### Table of longitudinal speed of sound, Poisson's ratio and volume per atom for crystals that contain tungsten

Below are the longitudinal speed of sound, Poisson's ratio and volume per atom of 13 crystals that contain tungsten, all computed with PET-OMat-S using UPET.

```
crystal	longitudinal speed of sound (km/s)	Poisson's ratio	volume per atom (Å³)
VWN2 (Pmma)	7.514	0.224	9.539
HfWO4 (P4/nmm)	6.228	0.277	10.809
Hf3WO8 (Amm2)	5.441	0.263	11.011
TiV2WO8 (P2)	7.115	0.309	11.038
Co6WMo (P-6m2)	6.034	0.270	11.477
WMoN2 (I4mm)	5.867	0.290	11.726
VAl2Fe4W (P4/mmm)	6.495	0.281	12.060
Cu7W (Fm-3m)	4.508	0.379	12.632
Ir7W (Fm-3m)	5.330	0.253	14.647
ZnCd5W2N8 (P1)	4.694	0.345	15.250
Pt2WMo (P4/mmm)	5.030	0.281	15.480
Ti2TaW5 (I4/mmm)	4.345	0.398	16.311
TaW (Cmmm)	4.320	0.363	17.073
```

On the whole, the longitudinal speed of sound is lower where the volume per atom is larger. Not all crystals follow this. VAl2Fe4W has a larger volume per atom than Hf3WO8 (12.060 Å³ against 11.011 Å³) but a higher longitudinal speed of sound (6.495 km/s against 5.441 km/s).